Listed here are the change in volume per atom, gap between filled and empty levels and distance to the site's neighbours of 7 rubidium-doped crystals. Each value was computed with PBEsol in VASP 6.6.1.

| crystal | crystal structure | defect | change in volume (%) | gap between filled and empty levels (eV) | mean distance to neighbours (Å) |
|---|---|---|---|---|---|
| CsKSI3Br3 | R3m | Rb-doped, cell of 36 atoms | −0.779 | 0.6 | 3.786 |
| Ba2ZrPbO6 | Fm-3m | Rb-doped, cell of 40 atoms | 0.313 | 0.0 | 3.074 |
| K2MoO4 | C2/m | Rb-doped, cell of 28 atoms | 1.446 | 4.3 | 2.878 |
| KI | rock salt | Rb-doped, cell of 32 atoms | 0.784 | 3.9 | 3.576 |
| K2PtCl6 | Fm-3m | Rb-doped, cell of 36 atoms | 0.677 | 1.7 | 3.468 |
| Ba3Hf2SnO9 | P4/mmm | Rb-doped, cell of 30 atoms | 0.220 | 0.0 | 2.973 |
| SrTiO3 | cubic perovskite | Rb-doped, cell of 40 atoms | 0.602 | 0.0 | 2.834 |

The change in volume per atom and the gap between filled and empty levels tend to go together. A larger change in volume per atom usually comes with a larger gap between filled and empty levels. This does not hold for Rb-doped Ba2ZrPbO6 and Rb-doped CsKSI3Br3. Rb-doped Ba2ZrPbO6 has the larger change in volume per atom of the two, 0.313 % against −0.779 %. Its gap between filled and empty levels of 0.0 eV is smaller than the 0.6 eV of Rb-doped CsKSI3Br3. The mean gap between filled and empty levels is 2.6 eV for the 4 crystals that contain potassium and 0.0 eV for the rest.